# The ionisation energy and minimum direct gap of films that contain carbon

The table lists the ionisation energy and minimum direct gap of 7 films that contain carbon, calculated with LDA in SIESTA.

```
crystal        crystal structure             film  ionisation energy (eV)  minimum direct gap (eV)
MgSnCS(11-20)                R3m            3.8 Å                   5.396                     1.01
Sc2SeC(11-20)                R3m            5.6 Å                   3.555                     0.97
VTlC2(11-20)                 R3m            3.5 Å                   4.111                     0.41
In2CO(11-20)               P-6m2            3.9 Å                   4.939                     1.01
SnC(110)             zinc blende  3.6 Å, H-capped                   5.137                     3.50
GeSn2C(11-20)                R3m            7.8 Å                   4.400                     0.30
SiC(110)             zinc blende  6.2 Å, H-capped                   5.331                     2.42
```

- With 5.396 eV, MgSnCS(11-20) shows the highest ionisation energy. Sc2SeC(11-20) shows the lowest, with 3.555 eV.
- In most cases, the minimum direct gap is larger where the ionisation energy is higher.
- The trend does not hold for MgSnCS(11-20) and SnC(110). Although the ionisation energy of MgSnCS(11-20) is higher (5.396 eV versus 5.137 eV), its minimum direct gap, 1.01 eV, is smaller than that of SnC(110), 3.50 eV.
- The comparison of GeSn2C(11-20) with Sc2SeC(11-20) shows the same kind of deviation, as GeSn2C(11-20) has a higher ionisation energy, 4.400 eV compared with 3.555 eV, and nevertheless a smaller minimum direct gap, 0.30 eV compared with 0.97 eV.
- A nearly equal ionisation energy does not imply a similar minimum direct gap: MgSnCS(11-20) and SiC(110) show 5.396 eV and 5.331 eV, but 1.01 eV and 2.42 eV.